## Films with (100) faces: surface energy, mean nearest-neighbour distance and work function

This brief collects calculated values of surface energy, mean nearest-neighbour distance and work function for 13 films with (100) faces. All calculations were done with PBE in GPAW.

| crystal | crystal structure | film | surface energy (J/m²) | mean nearest-neighbour distance (Å) | work function (eV) |
|---|---|---|---|---|---|
| VReSi4(100) | C2/m | 15.4 Å | 2.3 | 2.54 | 4.5 |
| TiSi2(100) | Fddd | 3.6 Å | 1.9 | 2.46 | 3.9 |
| HfSi2(100) | Fddd | 3.8 Å | 1.8 | 2.53 | 3.7 |
| TaGa3(100) | I4/mmm | 7.7 Å | 1.4 | 2.70 | 4.4 |
| CeCu2SiGe(100) | I4mm | 4.1 Å | 1.4 | 2.51 | 3.9 |
| PtGe2(100) | Pnnm | 14.6 Å | 1.4 | 2.50 | 4.7 |
| RuTe2(100) | Pnnm | 5.3 Å | 1.3 | 2.55 | 4.6 |
| ZrSnTe(100) | P4/nmm | 8.2 Å | 0.8 | 2.94 | 4.3 |
| Al5Ni(100) | C2/m | 20.0 Å | 0.8 | 2.62 | 4.1 |
| NaCdAu2Ge2(100) | Imm2 | 8.6 Å | 0.6 | 2.71 | 3.9 |
| Sn(100) | I4_1/amd | 14.8 Å | 0.4 | 3.05 | 4.1 |
| MgCu2SnSe4(100) | C2/m | 12.6 Å | 0.3 | 2.52 | 5.5 |
| CsO2(100) | I4/mmm | 8.9 Å | 0.2 | 1.90 | 3.5 |

The highest surface energy in the table belongs to VReSi4(100), at 2.3 J/m², and the lowest to CsO2(100), at 0.2 J/m². The surface energy does not follow the mean nearest-neighbour distance in any clear way across this set.